### Status of the heat capacity at 300 K and Poisson's ratio calculations for crystals of two elements

This report covers 17 crystals of two elements. For each of them I calculated the heat capacity at 300 K and Poisson's ratio with PET-OMAD-S in UPET, and the table gives the values.

```
crystal             isobaric heat capacity at 300 K (J/(K·mol of atoms))  Poisson's ratio
MoSi2 (I4/mmm)                                                        22            0.187
NbB (Cmcm)                                                            19            0.206
IrRu3 (Cu3Au type)                                                    24            0.212
NaF (rock salt)                                                       24            0.223
AlSb (zinc blende)                                                    23            0.244
Os7Re (P-6m2)                                                         24            0.250
RuSe2 (Pnnm)                                                          23            0.258
Ta2Be (I4/mcm)                                                        22            0.259
BaAl4 (I4/mmm)                                                        24            0.280
Na5Mg (P-62m)                                                         26            0.326
ReSi (P2_13)                                                          22            0.327
PdSi (Pnma)                                                           23            0.331
TlI (rock salt)                                                       27            0.336
GaPd (P2_13)                                                          25            0.342
NbMo3 (Fm-3m)                                                         23            0.343
RbO (Immm)                                                            23            0.369
PdO (P4_2/mmc)                                                        19            0.405
```

In this table, the Poisson's ratio and the heat capacity at 300 K show no clear connection. The Poisson's ratio ranges from 0.187 for MoSi2 to 0.405 for PdO. Averaged over the 3 crystals that contain palladium, the Poisson's ratio is 0.359. For the rest it is 0.273.